### Results for crystals that contain strontium: shear modulus, maximum zone-centre phonon frequency without LO shift and effective hole mass

For 12 crystals that contain strontium, the shear modulus, maximum zone-centre phonon frequency without LO shift and effective hole mass were calculated with PBEsol in Quantum ESPRESSO 7.5. The values are collected in the following table.

| crystal | shear modulus (GPa) | max. phonon at Γ, no LO shift (cm⁻¹) | hole mass (mₑ) |
|---|---|---|---|
| Sr2AuP (Heusler) | 30.69 | 156 | 0.15 |
| NaSrP (P4/nmm) | 10.88 | 271 | 0.18 |
| Sr3SbCl3 (Pm-3m) | 18.99 | 185 | 0.33 |
| Sr3PCl3 (Pm-3m) | 23.62 | 226 | 0.39 |
| Sr3SeS2 (P-3m1) | 32.68 | 254 | 0.51 |
| Sr3Te2Se (P-6m2) | 21.46 | 172 | 0.53 |
| SrHfS3 (cubic perovskite) | 40.30 | 365 | 0.57 |
| SrCa3O4 (C2/m) | 72.27 | 465 | 0.83 |
| SrTiO3 (cubic perovskite) | 117.64 | 535 | 1.12 |
| Sr2TiO4 (I4/mmm) | 80.42 | 558 | 1.45 |
| SrF2 (fluorite) | 34.66 | 281 | 2.13 |
| SrMoO4 (I4_1/a) | 33.75 | 888 | 2.43 |

The maximum zone-centre phonon frequency without LO shift and the shear modulus tend to rise together: where the maximum zone-centre phonon frequency without LO shift is higher, the shear modulus is mostly higher too. The comparison of NaSrP with Sr2AuP departs from the trend: the maximum zone-centre phonon frequency without LO shift is 271 cm⁻¹ for NaSrP and 156 cm⁻¹ for Sr2AuP, but the shear modulus is 10.88 GPa and 30.69 GPa, so NaSrP has the lower value. Likewise, SrMoO4 has a higher maximum zone-centre phonon frequency without LO shift than SrCa3O4 (888 cm⁻¹ versus 465 cm⁻¹), while its shear modulus is lower, at 33.75 GPa against 72.27 GPa. The mean shear modulus is 76.02 GPa among the 4 crystals that contain oxygen and 26.66 GPa among the others. The highest shear modulus in the table belongs to SrTiO3 (117.64 GPa), the lowest to NaSrP (10.88 GPa).